This table gives the density and elastic constant C33 of 16 crystals that contain phosphorus. All values were calculated with LDA using SIESTA.

| crystal | structure | density (g/cm³) | C33 (GPa) |
|---|---|---|---|
| CsCd4P3 | R-3m | 5.827 | 84.6 |
| SnPbP2 | R3m | 5.397 | 38.4 |
| MgAgP | P-62m | 5.381 | 150.9 |
| In2AsP | R3m | 5.269 | 118.7 |
| InBPN | R3m | 5.213 | 349.8 |
| Ga2InAs2P | P3m1 | 5.154 | 144.6 |
| Ga3As2P | I-4m2 | 5.015 | 123.4 |
| Ga2AsP | P-4m2 | 4.808 | 126.2 |
| GaInP2 | R3m | 4.561 | 152.9 |
| GaInP2 | P-4m2 | 4.560 | 116.7 |
| B2AsP | P-4m2 | 4.231 | 306.5 |
| GaP | wurtzite | 4.203 | 194.7 |
| B2PN | R3m | 3.215 | 630.5 |
| Al2AsP | P-4m2 | 3.113 | 119.0 |
| AlBP2 | P-4m2 | 2.654 | 241.5 |
| AlSiPS | P3m1 | 2.387 | 30.0 |

The lowest elastic constant C33 in this set is that of AlSiPS (30.0 GPa), and the highest is that of B2PN (630.5 GPa). The densities show no clear dependence on the elastic constants C33 in this table. Averaged over the 4 crystals that contain boron, the elastic constant C33 is 382.1 GPa. For the remaining crystals, the mean is 116.7 GPa.